# Computed band gap, ionisation energy and electron affinity for a set of films that contain aluminium

Here we look at 14 films that contain aluminium. For each of them the table gives the band gap, ionisation energy and electron affinity, calculated with optB88-vdW in SIESTA 5.4.2. These calculations start from structures that had been relaxed with PBEsol, not with the method used for the values themselves.

\begin{tabular}{lrrrrr}
\hline
crystal & crystal structure & film & band gap (eV) & ionisation energy (eV) & electron affinity (eV) \\
\hline
ScAl3N4(010) & Cm & 4.8 Å & 2.0 & 4.9 & 2.87 \\
ScAl2B3N6(11-20) & – & 9 Å, Sc at the surface & 2.4 & 3.4 & 1.03 \\
Al2B3SbN6(11-20) & – & 9 Å, Sb at the surface & 3.1 & 5.0 & 1.94 \\
AlGa3In2N6(10-10) & P31m & 4.9 Å & 0.7 & 5.3 & 4.53 \\
Al2GaAs3(11-20) & P3m1 & 4.0 Å & 1.9 & 5.6 & 3.66 \\
Sc3Al2N5(110) & I4/mmm & 8.7 Å & 0.9 & 3.6 & 2.70 \\
AlBN2(11-20) & – & 9 Å, Al at the surface & 2.8 & 5.3 & 2.58 \\
ScAlMgO4(11-20) & R3m & 8.1 Å & 3.8 & 5.8 & 1.94 \\
ScAl3O6(0001) & – & 9 Å, Sc at the surface & 2.4 & 3.1 & 0.67 \\
AlInO3(11-20) & R3c & 10.3 Å & 1.9 & 6.9 & 4.98 \\
AlIn2Sb2N(11-20) & P3m1 & 8.3 Å & 0.2 & 4.8 & 4.51 \\
YAlO3(11-20) & R-3c & 7.9 Å & 4.1 & 6.6 & 2.55 \\
Al2InB3N6(11-20) & – & 9 Å, In at the surface & 0.8 & 4.4 & 3.56 \\
AlBiO3(11-20) & R3c & 5.4 Å & 2.3 & 4.4 & 2.17 \\
\hline
\end{tabular}

There is a tendency in the table for the electron affinity to be smaller where the band gap is larger. We should not read too much into this tendency. For YAlO3(11-20) the band gap is 4.1 eV and for ScAl3O6(0001) it is 2.4 eV, so YAlO3(11-20) has the larger band gap. Its electron affinity, however, is larger, at 2.55 eV against 0.67 eV. The same kind of exception appears for AlInO3(11-20) and Al2InB3N6(11-20). Although the band gap of AlInO3(11-20) (1.9 eV) is larger than that of Al2InB3N6(11-20) (0.8 eV), the electron affinity of AlInO3(11-20) (4.98 eV) is larger than that of Al2InB3N6(11-20) (3.56 eV). Of all the crystals listed, YAlO3(11-20) has the largest band gap, at 4.1 eV. The smallest band gap belongs to AlIn2Sb2N(11-20), at 0.2 eV. On average, the band gap is 0.9 eV for the 4 crystals that contain indium and 2.6 eV for the rest.